## Density and shear modulus of crystals that contain zinc

The density and shear modulus given here for 9 crystals that contain zinc were obtained by calculation, with MACE-MPA-0 as the method and MACE as the code.

\begin{tabular}{lrr}
\hline
crystal & density (g/cm³) & shear modulus (GPa) \\
\hline
ZnCdSn2Sb4 (Aem2) & 5.5 & 11.32 \\
ZnSnTeC (R3m) & 6.2 & 14.67 \\
Mg8ZnCdO10 (P2/m) & 4.4 & 87.69 \\
MgZn3O4 (Pm-3m) & 5.9 & 75.94 \\
Zn2HgO3 (R-3m) & 8.3 & 31.46 \\
ZnIn4CdS8 (F-43m) & 4.6 & 24.15 \\
MgZn3Sn2O8 (R-3m) & 5.8 & 53.56 \\
Zn2HgS3 (P3m1) & 5.3 & 23.01 \\
ZnNiS4 (P2\_1/c) & 4.3 & 38.64 \\
\hline
\end{tabular}

Within this set of crystals, the shear modulus does not depend on the density in any evident manner. Looking at the density column, Zn2HgO3 stands at the top with 8.3 g/cm³, whereas ZnNiS4, at 4.3 g/cm³, has the lowest density of the table. The 3 crystals that contain sulfur have a mean density of 4.7 g/cm³, while the remaining crystals average 6.0 g/cm³.